This table holds calculated minimum direct gaps of 8 crystals of space group P3_221. Method: GLLB-SC, program: GPAW 26.7.0. Before these calculations, each structure was relaxed with r2SCAN. The mean atomic mass is not a calculated result. It follows from the formula.

| crystal | mean atomic mass (u) | minimum direct gap (eV) |
|---|---|---|
| Te | 128 | 0.660 |
| Se | 79 | 2.024 |
| S | 32 | 3.745 |
| HgTe | 164 | 1.341 |
| TiO2 | 27 | 5.924 |
| SiO2 | 20 | 10.183 |
| HgSe | 140 | 1.853 |
| HgS | 116 | 2.802 |

A smaller minimum direct gap is mostly found in crystals whose mean atomic mass is higher. The trend fails for HgTe against Te. Mean atomic mass: 164 u and 128 u. Minimum direct gap: 1.341 eV and 0.660 eV. So HgTe has the higher mean atomic mass, yet its minimum direct gap is larger. The largest minimum direct gap belongs to SiO2 (10.183 eV), the smallest to Te (0.660 eV). In the series HgS 2.802 eV, HgSe 1.853 eV, HgTe 1.341 eV, one element moves down its group and the minimum direct gap falls at each step.